# Crystals of space group P4/nmm, calculated elastic constant C33 and mean nearest-neighbour distance

The table lists elastic constant C33 and mean nearest-neighbour distance for 9 crystals of space group P4/nmm, calculated with PET-MAD-S 1.6 in UPET 0.3.1.

| crystal | C33 (GPa) | mean nearest-neighbour distance (Å) |
|---|---|---|
| WMoO6 | 107 | 1.80 |
| LaGaPd2Sb | 118 | 2.75 |
| CsZnBi | 18 | 3.19 |
| NaMgBi | 54 | 3.05 |
| TiRuGe | 293 | 2.58 |
| TaAlN | 294 | 2.35 |
| RbZnBi | 25 | 3.14 |
| CaMgBiF | 64 | 2.66 |
| SrAgSeBr | 43 | 2.93 |

The largest mean nearest-neighbour distance is found for CsZnBi and the smallest mean nearest-neighbour distance for WMoO6, at 3.19 Å and 1.80 Å. The elastic constant C33 and the mean nearest-neighbour distance largely run against each other: a higher elastic constant C33 usually comes with a smaller mean nearest-neighbour distance. The trend does not hold for TiRuGe and WMoO6. With 293 GPa against 107 GPa, the elastic constant C33 of TiRuGe is higher, while its mean nearest-neighbour distance, 2.58 Å against 1.80 Å, is larger.